**Point defects in crystals that contain selenium: calculated change in volume per atom and distance to the site's neighbours**

The table below lists the calculated change in volume per atom and distance to the site's neighbours of 12 point defects in crystals that contain selenium. All values were obtained with MACE-MPA-0 in MACE.

| crystal | crystal structure | defect | change in volume (%) | mean distance to neighbours (Å) |
|---|---|---|---|---|
| Cu3AsSe4 | I-42m | 16.7% Zn | 2.897 | 2.5052 |
| Li2ZnSeO | P4/mmm | Pb-doped, cell of 40 atoms | 7.517 | 2.4191 |
| MgZnSe2 | P3m1 | Sb-doped, cell of 32 atoms | 2.101 | 2.6987 |
| In2TeSe | R-3m | 25% P | -3.070 | 2.8452 |
| Cu3PSe4 | Pmn2_1 | 16.7% Hg | 5.663 | 2.7352 |
| ZnCd4Se2S3 | R3m | Cl-doped, cell of 30 atoms | 1.458 | 2.8234 |
| VCu3Se4 | P-43m | 12.5% As | -0.125 | 2.3915 |
| Al2CuAsSe2 | I-4m2 | Sb-doped, cell of 30 atoms | 1.711 | 2.5733 |
| Mg6Te5Se | P3m1 | 20% Bi | 1.645 | 2.9329 |
| Zn3CdSeS3 | R3m | 8.33% Au | 1.146 | 2.5503 |
| PdSe2 | Pa-3 | 12.5% Cl | -0.198 | 2.6834 |
| Ti3SeS2 | P-6m2 | Hf-doped, cell of 24 atoms | 1.375 | 2.5967 |

Of all the entries, Pb-doped Li2ZnSeO reaches the largest change in volume per atom, 7.517 %, whereas In2TeSe with 25% P shows the smallest, -3.070 %. The distance to the site's neighbours does not follow the change in volume per atom in any evident way across this set.